Outward shift of the neighbours, defect formation energy and maximum shift of a host atom for a set of point defects in crystals that contain gold

For 9 point defects in crystals that contain gold, the table gives outward shift of the neighbours, defect formation energy and maximum shift of a host atom. The values come from MACE-MPA-0 calculations run in MACE 0.3.16.

```json
[
  {"crystal": "SrAu2O4", "crystal structure": "I4_1/a", "defect": "Sr vacancy, cell of 27 atoms", "mean outward shift of neighbours (Å)": 0.094, "defect formation energy (eV)": 8.46, "max. shift of a host atom (Å)": 0.13},
  {"crystal": "Ca2AuN", "crystal structure": "P2_1/m", "defect": "Ca vacancy (4-fold site), cell of 31 atoms", "mean outward shift of neighbours (Å)": 0.235, "defect formation energy (eV)": 3.97, "max. shift of a host atom (Å)": 0.25},
  {"crystal": "NaAu2", "crystal structure": "I4_1/amd", "defect": "Au-on-Na antisite, −0.5% biaxial strain in the (001) plane, cell of 24 atoms", "mean outward shift of neighbours (Å)": -0.038, "defect formation energy (eV)": 1.85, "max. shift of a host atom (Å)": 0.12},
  {"crystal": "HfAu2", "crystal structure": "I4/mmm", "defect": "Hf vacancy, cell of 26 atoms", "mean outward shift of neighbours (Å)": -0.042, "defect formation energy (eV)": 1.79, "max. shift of a host atom (Å)": 0.06},
  {"crystal": "Cd3Ni3Au2", "crystal structure": "Pmmm", "defect": "Au vacancy (next to 4 Cd and 8 Ni), cell of 31 atoms", "mean outward shift of neighbours (Å)": 0.117, "defect formation energy (eV)": 1.00, "max. shift of a host atom (Å)": 0.71},
  {"crystal": "CdAu3", "crystal structure": "Cu3Au type", "defect": "Cd vacancy, cell of 31 atoms", "mean outward shift of neighbours (Å)": -0.064, "defect formation energy (eV)": 0.93, "max. shift of a host atom (Å)": 0.06},
  {"crystal": "BeAuSb", "crystal structure": "Cmc2_1", "defect": "Au-on-Sb antisite, cell of 24 atoms", "mean outward shift of neighbours (Å)": -0.006, "defect formation energy (eV)": 0.64, "max. shift of a host atom (Å)": 0.20},
  {"crystal": "Mg4Ag3Au", "crystal structure": "Im-3m", "defect": "Mg-on-Ag antisite, cell of 64 atoms", "mean outward shift of neighbours (Å)": 0.086, "defect formation energy (eV)": 0.53, "max. shift of a host atom (Å)": 0.17},
  {"crystal": "LiAuO", "crystal structure": "Cmme", "defect": "Au vacancy, cell of 23 atoms", "mean outward shift of neighbours (Å)": 0.018, "defect formation energy (eV)": 0.48, "max. shift of a host atom (Å)": 0.38}
]
```

As a rule, the entries with a larger outward shift of the neighbours are also those with a larger maximum shift of a host atom. The trend does not hold for the Sr vacancy in SrAu2O4 and the Au-on-Sb antisite in BeAuSb. Although the outward shift of the neighbours of the Sr vacancy in SrAu2O4 is larger (0.094 Å versus -0.006 Å), its maximum shift of a host atom is smaller (0.13 Å versus 0.20 Å).